Table of outward shift of the neighbours and maximum shift of a host atom for tantalum vacancies in crystals that contain molybdenum

Listed are 6 tantalum vacancies in crystals that contain molybdenum with their outward shift of the neighbours and maximum shift of a host atom, all computed at the SevenNet-l3i5 level in SevenNet 0.13.0.

```
crystal   crystal structure                                      defect  mean outward shift of neighbours (Å)  max. shift of a host atom (Å)
TaMoCN                 P3m1                Ta vacancy, cell of 35 atoms                                  0.12                          0.170
Ta2WMoN4               P3m1  Ta vacancy (site 2 of 2), cell of 31 atoms                                  0.05                          0.179
TaWMo2N4               P3m1                Ta vacancy, cell of 31 atoms                                  0.05                          0.134
Ta2WMoP4               Amm2  Ta vacancy (site 1 of 2), cell of 23 atoms                                 -0.03                          0.074
TaWMoP3                P3m1                Ta vacancy, cell of 23 atoms                                 -0.04                          0.119
TaMo3                  R-3m                Ta vacancy, cell of 31 atoms                                 -0.10                          0.109
```

Where the maximum shift of a host atom is larger, the outward shift of the neighbours is mostly larger as well. The Ta vacancy in Ta2WMoN4 is an exception: its maximum shift of a host atom is larger than that of the Ta vacancy in TaMoCN (0.179 Å against 0.170 Å), yet its outward shift of the neighbours is smaller (0.05 Å against 0.12 Å). The largest outward shift of the neighbours belongs to the Ta vacancy in TaMoCN (0.12 Å), the smallest outward shift of the neighbours to the Ta vacancy in TaMo3 (-0.10 Å).